Density of states near the Fermi level and distance to the site's neighbours of point defects in crystals that contain copper

The table lists the density of states near the Fermi level and distance to the site's neighbours of 10 point defects in crystals that contain copper, all calculated with r2SCAN in the unnamed plane-wave code.

```
crystal,crystal structure,defect,DOS within 0.4 eV of the Fermi level (states/eV per atom),mean distance to neighbours (Å)
YMgCu,P-62m,5.56% Lu,0.80,3.1483
ScInCu,P6_3/mmc,"Hf-doped, cell of 36 atoms",0.63,3.0283
Sr2Cu6P5,I4/mmm,"Cl-doped, cell of 26 atoms",0.27,2.8192
Cu5Au3Sn8,P2/m,"In-doped, cell of 32 atoms",0.32,2.7905
Zr5CuPb3,P6_3/mcm,"Ni-doped, cell of 36 atoms",0.74,2.7065
Cu3AsS4,I-42m,"Br-doped, cell of 32 atoms",0.34,2.6242
CuRh2Si,Heusler,"Pd-doped, cell of 32 atoms",0.36,2.5566
Cu2Se,Cmcm,6.25% As,0.09,2.3261
LaCuO3,R-3c,25% Cd,0.26,2.1425
SrCuO2,P4/mmm,"Ga-doped, cell of 32 atoms",0.15,1.9159
```

Crystals with a higher density of states near the Fermi level tend to have a larger distance to the site's neighbours as well. Not every pair fits, however. Compared with Cl-doped Sr2Cu6P5, Pd-doped CuRh2Si has the higher density of states near the Fermi level, 0.36 states/eV per atom against 0.27 states/eV per atom, and still its distance to the site's neighbours of 2.5566 Å is smaller than the 2.8192 Å of Cl-doped Sr2Cu6P5. The density of states near the Fermi level ranges from 0.09 states/eV per atom for Cu2Se with 6.25% As up to 0.80 states/eV per atom for YMgCu with 5.56% Lu.